### Computed mean nearest-neighbour distance and surface energy for a set of films that contain bismuth

The table lists the calculated mean nearest-neighbour distance and surface energy of 15 films that contain bismuth. All values were obtained with PET-OMAD-S in UPET 0.3.1.

```
crystal           crystal structure    film  mean nearest-neighbour distance (Å)  surface energy (J/m²)
ZnSiBiAs(11-20)                 R3m   6.2 Å                               2.4440                  0.507
LuBi(001)                 rock salt  12.4 Å                               3.0445                  0.252
BiP(11-20)                      R3m  10.2 Å                               2.6551                  0.714
SnBi(100)                     I-4m2  15.5 Å                               3.0816                  0.326
Bi2Sb2Te3S3(010)                 Cm   8.3 Å                               2.6249                  0.284
GaInBi2(11-20)                 P3m1   9.4 Å                               2.7677                  0.275
LiBi(110)                    P4/mmm  11.8 Å                               3.0764                  0.435
Al3InBi3As(010)                  Cm   8.9 Å                               2.6287                  0.376
InIrBi(110)            half-Heusler   9.1 Å                               2.7216                  0.832
Zr2GaBi(010)                   Amm2   5.9 Å                               2.7965                  1.490
NaBiS2(11-20)                  R-3m   8.1 Å                               2.6250                  0.437
Na3Bi(0001)                P6_3/mmc  19.3 Å                               3.1573                  0.246
Bi3SbTe5Se(010)                  Cm   6.5 Å                               2.8469                  0.378
NaBi(110)                    P4/mmm   7.3 Å                               3.3494                  0.435
BiAs(100)                      C2/m   7.2 Å                               2.6947                  0.233
```

Ordering the crystals by mean nearest-neighbour distance gives no recognisable order in the surface energy. The surface energy ranges from 0.233 J/m² for BiAs(100) to 1.490 J/m² for Zr2GaBi(010). A similar mean nearest-neighbour distance does not imply a similar surface energy: InIrBi(110) has 2.7216 Å and 0.832 J/m², BiAs(100) has 2.6947 Å and 0.233 J/m².